Density and lattice parameter a of selected crystals of space group P6_3/mmc that contain carbon

The following table summarizes calculated density and lattice parameter a for 11 crystals of space group P6_3/mmc that contain carbon. The calculations employed HSE06 as implemented in the unnamed plane-wave code.

```
crystal	density (g/cm³)	a (Å)
MgCN2	2.4	3.27
Ti2AlC	4.1	3.04
Sc2GaC	4.1	3.29
Ti3SiC2	4.6	3.05
Ti2GeC	5.7	3.06
Zr2GaC	6.5	3.31
V2GaC	6.6	2.90
GaMo2C	8.7	3.03
MoC	8.8	2.89
Hf2GaC	11.2	3.28
Hf2InC	11.4	3.32
```

The largest lattice parameter a in the table, 3.32 Å, belongs to Hf2InC, and the smallest, 2.89 Å, to MoC. No consistent trend connects the density with the lattice parameter a in the present data.